The table lists ionisation energy, electron affinity and minimum direct gap for 9 films that contain oxygen, all calculated with vdW-DF2 in SIESTA. Before these calculations, all crystal structures had been relaxed with PBEsol.

\begin{tabular}{lrrrrr}
\hline
crystal & crystal structure & film & ionisation energy (eV) & electron affinity (eV) & minimum direct gap (eV) \\
\hline
LuVO4(001) & I4\_1/a & 11.0 Å & 7.640 & 5.110 & 2.53 \\
Mg5ZnO6(100) & C2/m & 6.3 Å & 5.258 & 2.003 & 3.42 \\
ZrHfO4(001) & P2\_1/c & 5.4 Å & 6.870 & 3.520 & 3.35 \\
Ga2O3(100) & C2/m & 11.9 Å & 7.402 & 5.267 & 2.15 \\
Pb2O3(010) & Cmcm & 16.6 Å & 5.345 & 4.253 & 1.20 \\
ZnCd2HgO4(11-20) & P3m1 & 3.5 Å & 5.476 & 4.211 & 1.43 \\
InGaZnO4(11-20) & R3m & 6.6 Å & 6.627 & 4.977 & 1.73 \\
KIO3(010) & P2\_1/m & 6.4 Å & 6.664 & 2.838 & 3.94 \\
In2Ge2O7(110) & C2/m & 15.7 Å & 7.548 & 6.128 & 1.59 \\
\hline
\end{tabular}

Of all entries, LuVO4(001) comes out with the highest ionisation energy (7.640 eV) and Mg5ZnO6(100) with the lowest ionisation energy (5.258 eV). Crystals with a larger electron affinity tend to have a higher ionisation energy as well, though not in every case. Not every pair follows the tendency. The electron affinity of Pb2O3(010) is larger than that of KIO3(010) (4.253 eV versus 2.838 eV), while its ionisation energy of 5.345 eV is lower than the 6.664 eV of KIO3(010). One more exception: InGaZnO4(11-20) has a larger electron affinity than ZrHfO4(001) (4.977 eV against 3.520 eV), and yet its ionisation energy of 6.627 eV is lower than ZrHfO4(001)'s 6.870 eV. Averaged over the 3 crystals that contain zinc, the ionisation energy is 5.787 eV. The remaining crystals average 6.912 eV.